Calculated density of states near the Fermi level and distance to the site's neighbours of point defects in crystals that contain oxygen

Values of density of states near the Fermi level and distance to the site's neighbours are given for 6 point defects in crystals that contain oxygen. They were obtained from optB88-vdW calculations run in SIESTA 5.4.2.

```
crystal,crystal structure,defect,DOS within 0.4 eV of the Fermi level (states/eV per atom),mean distance to neighbours (Å)
Mg2ZnHgO4,Pmmm,"25% Sb, +1% biaxial strain in the (100) plane",0.1,2.44
Sr2CuBr2O2,I4/mmm,"S-doped, cell of 35 atoms",0.2,2.85
Ba2TiNbO6,P4/mmm,8.33% Cl,0.3,2.45
Sr2VReO6,Fm-3m,16.7% N,0.4,1.87
PtRhO4,Cmmm,"Bi-doped, cell of 24 atoms",0.5,2.18
LiCoO2,P4/mmm,12.5% F,0.7,2.06
```

No crystal in the table exceeds LiCoO2 with 12.5% F in density of states near the Fermi level (0.7 states/eV per atom), and none falls below Mg2ZnHgO4 with 25% Sb (0.1 states/eV per atom). A higher density of states near the Fermi level mostly goes with a smaller distance to the site's neighbours in these crystals. Counter to this, S-doped Sr2CuBr2O2 combines a higher density of states near the Fermi level than Mg2ZnHgO4 with 25% Sb (0.2 states/eV per atom against 0.1 states/eV per atom) with a larger distance to the site's neighbours (2.85 Å against 2.44 Å).